Each row of the table is one of 14 carbon vacancies. The columns hold outward shift of the neighbours and maximum shift of a host atom, and these were computed in VASP with PBE.

```json
[
  {"crystal": "SiC4", "crystal structure": "R3m", "defect": "C vacancy (site 4 of 8), cell of 39 atoms", "mean outward shift of neighbours (Å)": 0.211, "max. shift of a host atom (Å)": 0.268},
  {"crystal": "Hf2Al4C5", "crystal structure": "R-3m", "defect": "C vacancy (next to 6 Hf), cell of 32 atoms", "mean outward shift of neighbours (Å)": 0.112, "max. shift of a host atom (Å)": 0.117},
  {"crystal": "In2TeC", "crystal structure": "R3m", "defect": "C vacancy, cell of 27 atoms", "mean outward shift of neighbours (Å)": 0.102, "max. shift of a host atom (Å)": 0.889},
  {"crystal": "ZrTaC2", "crystal structure": "P4/mmm", "defect": "C vacancy (next to 4 Ta and 2 Zr), −1.6% biaxial strain in the (001) plane, cell of 31 atoms", "mean outward shift of neighbours (Å)": 0.095, "max. shift of a host atom (Å)": 0.124},
  {"crystal": "Ta3NbC4", "crystal structure": "Pm-3m", "defect": "C vacancy (next to 6 Ta), cell of 31 atoms", "mean outward shift of neighbours (Å)": 0.061, "max. shift of a host atom (Å)": 0.061},
  {"crystal": "Si2GeC3", "crystal structure": "P3m1", "defect": "C vacancy (next to 1 Ge and 3 Si), cell of 23 atoms", "mean outward shift of neighbours (Å)": 0.049, "max. shift of a host atom (Å)": 0.154},
  {"crystal": "TaNbC", "crystal structure": "P3m1", "defect": "C vacancy, cell of 26 atoms", "mean outward shift of neighbours (Å)": 0.046, "max. shift of a host atom (Å)": 0.051},
  {"crystal": "Si4PbC5", "crystal structure": "R3m", "defect": "C vacancy (site 2 of 5), cell of 29 atoms", "mean outward shift of neighbours (Å)": 0.017, "max. shift of a host atom (Å)": 0.263},
  {"crystal": "SiC", "crystal structure": "P6_3mc", "defect": "C vacancy (site 2 of 3), cell of 47 atoms", "mean outward shift of neighbours (Å)": 0.013, "max. shift of a host atom (Å)": 0.090},
  {"crystal": "Si5SnC6", "crystal structure": "P31m", "defect": "C vacancy (site 2 of 3), cell of 35 atoms", "mean outward shift of neighbours (Å)": -0.044, "max. shift of a host atom (Å)": 0.152},
  {"crystal": "SnC", "crystal structure": "zinc blende", "defect": "C vacancy, cell of 31 atoms", "mean outward shift of neighbours (Å)": -0.065, "max. shift of a host atom (Å)": 0.065},
  {"crystal": "TaC", "crystal structure": "P3m1", "defect": "C vacancy (site 1 of 5), cell of 29 atoms", "mean outward shift of neighbours (Å)": -0.117, "max. shift of a host atom (Å)": 0.169},
  {"crystal": "Zn5TeC2", "crystal structure": "P-62m", "defect": "C vacancy, −2% biaxial strain in the (0001) plane, cell of 23 atoms", "mean outward shift of neighbours (Å)": -0.170, "max. shift of a host atom (Å)": 0.310},
  {"crystal": "Si3GeSnC3", "crystal structure": "P3m1", "defect": "C vacancy (next to 1 Si), cell of 31 atoms", "mean outward shift of neighbours (Å)": -0.339, "max. shift of a host atom (Å)": 0.339}
]
```

Put the outward shift of the neighbours column next to the maximum shift of a host atom column and no pattern appears. In this set there is no clear link between them. The maximum shift of a host atom is largest for the C vacancy in In2TeC (0.889 Å) and smallest for the C vacancy in TaNbC (0.051 Å).